### Crystals of space group R3m: formation energy and net spin moment per atom

The table covers 8 crystals of space group R3m. Each row gives formation energy and net spin moment per atom as calculated with PBE, using VASP 6.6.1.

| crystal | formation energy (eV/atom) | net moment per atom (μB) |
|---|---|---|
| Fe3SbO7 | -1.06 | 1.3 |
| SrYCo14Ni3 | -0.02 | 1.2 |
| MnCdAsCl | -0.23 | 1.2 |
| Co23B3C3 | -0.02 | 1.0 |
| AlCo8Mo3 | -0.02 | 0.4 |
| Ti5Fe4Sb4 | -0.38 | 0.1 |
| Mg4CoPt4Sn6 | -0.51 | 0.0 |
| Y16Mg3AlNi4 | -0.24 | 0.0 |

I see no clear relation between the net spin moment per atom and the formation energy in this table. Averaged over the crystals that contain cobalt, 4 in all, the formation energy is -0.14 eV/atom. For the rest it is -0.48 eV/atom.